Each of the 13 crystals that contain cobalt below appears with its Young's modulus and density, computed with LDA in VASP 6.6.1.

| crystal | structure | Young's modulus (GPa) | density (g/cm³) |
|---|---|---|---|
| Al3Co | Cu3Au type | 179.70 | 4.5 |
| Al2CoCu | P4/mmm | 210.43 | 6.2 |
| LiCo2Si | Heusler | 324.72 | 6.6 |
| TiCoNi2Si2 | Pmc2_1 | 158.46 | 6.7 |
| MnCo2Si | Heusler | 310.90 | 8.0 |
| Co3NiSi2 | P2_1/m | 298.86 | 8.0 |
| AlCo3 | Cu3Au type | 250.66 | 8.1 |
| Co2NiGe2 | P3m1 | 205.20 | 8.8 |
| Fe3Co2Ni | P4/mmm | 146.00 | 9.0 |
| MnCo2Ge | Heusler | 274.93 | 9.2 |
| FeCo2Ni | P4/mmm | 298.09 | 9.5 |
| CoOsSb4 | P2/m | 215.46 | 10.1 |
| CoRh | Pmmn | 317.79 | 11.4 |

The Young's modulus and the density show no clear relation in this table. Volumes from LDA tend to be slightly smaller than measured ones, which makes the densities slightly too high.